We calculated the volume per atom and density of 10 crystals of two elements with PBEsol+D3(BJ) in GPAW 26.7.0 and list the results below. Unlike the other columns, the mean atomic mass comes from the formula, not from the calculations.

| crystal | structure | volume per atom (Å³) | mean atomic mass (u) | density (g/cm³) |
|---|---|---|---|---|
| KBr | rock salt | 33.0 | 60 | 3.0 |
| BaAl4 | I4/mmm | 22.2 | 49 | 3.7 |
| TiO | Pm-3m | 10.8 | 32 | 4.9 |
| Ti3Si | Fm-3m | 14.3 | 43 | 5.0 |
| Ti3Sn | Fm-3m | 16.4 | 66 | 6.6 |
| Mn3Si | Fm-3m | 10.6 | 48 | 7.5 |
| MnRh | CsCl type | 13.1 | 79 | 10.0 |
| CuPd | Cmmm | 12.8 | 85 | 11.0 |
| AlAu | CsCl type | 15.5 | 112 | 12.0 |
| Pt3Sn | Cu3Au type | 15.6 | 176 | 18.8 |

The density ranges from 3.0 g/cm³ for KBr to 18.8 g/cm³ for Pt3Sn. Crystals with a higher mean atomic mass tend to have a higher density as well. KBr is an exception: its mean atomic mass is higher than that of Ti3Si (60 u against 43 u), yet its density is lower (3.0 g/cm³ against 5.0 g/cm³). The volume per atom of KBr is 33.0 Å³, against 14.3 Å³ for Ti3Si. This larger volume more than offsets the heavier atoms of KBr, so KBr is the less dense of the two, density being mean atomic mass over volume per atom.